**Values of work function and density of states near the Fermi level calculated for films with (100) faces**

The work function and density of states near the Fermi level reported here for 8 films with (100) faces are calculated values. They were obtained with Quantum ESPRESSO, using PBEsol.

```
crystal,crystal structure,film,work function (eV),DOS within 0.2 eV of the Fermi level (states/eV per atom)
PdSi(100),Pnma,11.1 Å,4.881,0.4
NiCu2Sn(100),Pmn2_1,6.4 Å,4.717,0.5
TiSi(100),–,"10 Å, Si at the surface",3.016,0.6
NbReGe4(100),C2/m,16.5 Å,4.870,0.6
CaCO(100),I4mm,5.4 Å,2.636,0.7
La2Al6NiCu(100),–,"8 Å, Ni at the surface",3.904,0.7
RuP(100),–,"8 Å, P at the surface",5.006,0.8
TiTa3Nb2(100),–,"10 Å, Ti at the surface",3.551,1.0
```

For the crystals in the table, the work function gives no clear indication of the density of states near the Fermi level.